We calculated the ionisation energy, band gap and electron affinity of 6 sheets that contain bismuth with LDA in GPAW 26.7.0 with local orbitals. The table reports the results. The crystal structures had been relaxed beforehand with a different method, PBE+D3(BJ).

\begin{tabular}{lrrrr}
\hline
crystal & form & ionisation energy (eV) & band gap (eV) & electron affinity (eV) \\
\hline
BiSbTe3 & parallel, Te over Te & 5.0 & 0.61 & 4.34 \\
Bi2Te3 & 2 layers & 5.0 & 0.56 & 4.46 \\
BiSb3Te5Se & single layer & 5.1 & 0.69 & 4.36 \\
AgBiP2Se6 & single layer & 5.6 & 1.28 & 4.30 \\
BiSbTeSe2 & single layer & 5.6 & 0.84 & 4.78 \\
BiAsN2F2 & 2 layers & 6.1 & 2.15 & 3.94 \\
\hline
\end{tabular}

Crystals with a higher ionisation energy tend to have a larger band gap as well. For the 3 crystals that contain antimony, the mean band gap is 0.71 eV. It is 1.33 eV for all other crystals. Among these crystals, BiAsN2F2 reaches the largest band gap. The crystal with the smallest band gap is Bi2Te3.